### Table of ionisation energy, band gap and electron affinity for films that contain oxygen

Here we compare 8 films that contain oxygen. We calculate their ionisation energy, band gap and electron affinity with r2SCAN+D3(BJ)-ATM, using the unnamed plane-wave code.

```
crystal               crystal structure                    film  ionisation energy (eV)  band gap (eV)  electron affinity (eV)
Ba2ZrO4(100)                     I4/mmm                  10.4 Å                   3.862            3.1                    0.77
KCaCO3F(11-20)                    P-6m2                   5.2 Å                   5.959            4.7                    1.25
Mg4VO5(001)                        I4/m                   8.5 Å                   1.837            0.4                    1.39
SrHfO3(100)                        Pnma                  11.6 Å                   6.076            4.2                    1.83
KBrO3(11-20)                        R3m                  17.8 Å                   6.663            4.3                    2.35
MgZn2O3(11-20)                     P3m1                   4.9 Å                   5.758            2.3                    3.41
Sr3Ca3Ti6Se4O14(100)                  –  8 Å, Se at the surface                   7.046            1.2                    5.87
BSbO4(110)                     I4_1/amd                   8.9 Å                   8.505            2.2                    6.30
```

Where the ionisation energy is higher, the electron affinity tends to be larger too. The tendency fails for SrHfO3(100) against MgZn2O3(11-20): the ionisation energy of SrHfO3(100) is higher (6.076 eV versus 5.758 eV), and still its electron affinity is smaller (1.83 eV versus 3.41 eV). Of all entries, BSbO4(110) shows the largest electron affinity (6.30 eV), while Ba2ZrO4(100) shows the smallest electron affinity (0.77 eV).